Computed formation energy, density and mean nearest-neighbour distance across crystals of two elements

Calculated with TM in VASP, the formation energy, density and mean nearest-neighbour distance of 10 crystals of two elements are collected in the table below.

| crystal | structure | formation energy (eV/atom) | density (g/cm³) | mean nearest-neighbour distance (Å) |
|---|---|---|---|---|
| NiMo3 | Pm-3n | 0.0555 | 10.1 | 2.498 |
| WS3 | ReO3 type | 0.0529 | 4.6 | 2.332 |
| Mo3Sn | Pm-3n | -0.0664 | 10.3 | 2.618 |
| Cd7Pd3 | Im-3m | -0.1207 | 9.0 | 2.741 |
| AlCu3 | P4/mmm | -0.1732 | 7.6 | 2.544 |
| AlMo3 | Pm-3n | -0.2376 | 8.7 | 2.544 |
| BP | R-3m | -0.2986 | 3.0 | 1.855 |
| VPt | Pmma | -0.5498 | 14.7 | 2.664 |
| ScGa2 | P6/mmm | -0.6484 | 6.0 | 2.624 |
| ScB2 | P6/mmm | -0.8844 | 3.7 | 2.046 |

The highest density in the table belongs to VPt (14.7 g/cm³), the lowest to BP (3.0 g/cm³). As a general tendency, a higher density goes with a larger mean nearest-neighbour distance in this table. Compare NiMo3 with ScGa2. The density of NiMo3 is higher (10.1 g/cm³ against 6.0 g/cm³), yet its mean nearest-neighbour distance (2.498 Å) is smaller than that of ScGa2 (2.624 Å).